Effective hole mass, effective electron mass and band gap computed for crystals that contain lithium

Calculated values of effective hole mass, effective electron mass and band gap for 7 crystals that contain lithium follow. Method: PBE+D3, program: CP2K. Before the calculations, each structure was relaxed using PBEsol. Mean atomic mass comes from the formula, not from the calculations.

| crystal | hole mass (mₑ) | electron mass (mₑ) | mean atomic mass (u) | band gap (eV) |
|---|---|---|---|---|
| CsLiPb2Br6 (P4/mmm) | 0.14 | 0.194 | 103.37 | 1.444 |
| BaLiGaP2 (I-4m2) | 0.25 | 0.271 | 55.19 | 0.392 |
| NaLiAg6I8 (F-43m) | 0.55 | 0.222 | 105.77 | 1.859 |
| BaSrLi2Br6 (P4/mmm) | 0.73 | 0.300 | 71.83 | 3.297 |
| BaSrLi2Cl6 (P4/mmm) | 0.95 | 0.544 | 45.15 | 4.490 |
| KLiS2 (P3m1) | 1.16 | 0.611 | 27.54 | 1.378 |
| RbLiS2 (P3m1) | 1.43 | 0.692 | 39.13 | 1.393 |

Crystals with a larger effective hole mass mostly have a larger effective electron mass as well. Compare NaLiAg6I8 with BaLiGaP2: effective hole mass 0.55 mₑ and 0.25 mₑ, effective electron mass 0.222 mₑ and 0.271 mₑ. Here the larger effective hole mass comes with the smaller effective electron mass. The effective electron mass is largest for RbLiS2 at 0.692 mₑ and smallest for CsLiPb2Br6 at 0.194 mₑ.